The volume per atom and density of 17 crystals that contain germanium were calculated with LDA. The program was Quantum ESPRESSO 7.5. The results are in the table.

| crystal | structure | volume per atom (Å³) | density (g/cm³) |
|---|---|---|---|
| Os2Ge3 | P-4c2 | 15.1 | 13.2 |
| W3Si4Ge2 | Cm | 13.6 | 11.0 |
| CrCoGe | P6_3/mmc | 11.4 | 8.9 |
| HfGeO4 | I4_1/a | 10.0 | 8.7 |
| SiGePb2O8 | Pm | 10.9 | 8.1 |
| TiGe2 | P6_222 | 15.1 | 7.1 |
| NiSiGe | half-Heusler | 13.8 | 6.4 |
| GeC | wurtzite | 11.6 | 6.1 |
| SiGeO4 | I4_1md | 8.4 | 5.4 |
| Ge2SeS | R-3m | 19.7 | 5.4 |
| SiGe | I-4m2 | 16.3 | 5.1 |
| Si2GeC | P-4m2 | 14.6 | 4.0 |
| Si4GeC3 | P-43m | 12.3 | 3.7 |
| NaAlGe | half-Heusler | 20.2 | 3.4 |
| Si2GeO6 | C2 | 12.4 | 3.3 |
| Li8GeO6 | P6_3cm | 8.8 | 2.8 |
| TiGeO4 | P6_3mc | 22.1 | 2.3 |

Sort the crystals by volume per atom. The density then rises and falls without a clear trend. The density follows from two numbers: the mean atomic mass and the volume per atom. Take mass (u) over volume (Å³) and multiply by 1.6605 to obtain g/cm³. Of all the crystals, TiGeO4 has the largest volume per atom. It is 22.1 Å³. At the other end stands SiGeO4, with 8.4 Å³.